### Calculated mean nearest-neighbour distance and work function for films that contain copper

Calculations with PBEsol in VASP 6.6.1 give the mean nearest-neighbour distance and work function shown here. The set holds 15 films that contain copper.

| crystal | crystal structure | film | mean nearest-neighbour distance (Å) | work function (eV) |
|---|---|---|---|---|
| Ca2CuO3(001) | – | 12 Å, Ca at the surface | 2.054 | 2.75 |
| Mg2Cu(010) | Fddd | 6.7 Å | 2.596 | 3.75 |
| LaAl3Cu(100) | I4mm | 4.3 Å | 2.580 | 4.02 |
| CoCuSiGe(010) | Pmc2_1 | 5.7 Å | 2.311 | 4.14 |
| Al3Cu2(101) | I4/mmm | 5.4 Å | 2.486 | 4.37 |
| CuAuSn2(11-20) | P-3m1 | 8.5 Å | 2.652 | 4.55 |
| Cu2Ag(10-10) | P-3m1 | 9.3 Å | 2.505 | 4.60 |
| La2CuO4(100) | I4/mmm | 7.9 Å | 2.133 | 4.62 |
| TaCu(10-10) | R-3m | 6.4 Å | 2.605 | 4.67 |
| CuPt(100) | C2/m | 6.6 Å | 2.539 | 4.77 |
| Al5Cu4Au(010) | Cm | 8.2 Å | 2.483 | 4.78 |
| CoCuSi2(100) | Pmn2_1 | 8.5 Å | 2.250 | 4.78 |
| ZnNi2Cu(110) | Heusler | 4.0 Å | 2.404 | 4.83 |
| Cu2AgPt(110) | Pmm2 | 8.8 Å | 2.579 | 5.02 |
| NiCu(110) | CsCl type | 5.9 Å | 2.391 | 5.15 |

In this table, mean nearest-neighbour distance and work function show no clear relation. Work function spans from 2.75 eV for Ca2CuO3(001) to 5.15 eV for NiCu(110). So NiCu(110) has the largest work function and Ca2CuO3(001) the smallest work function.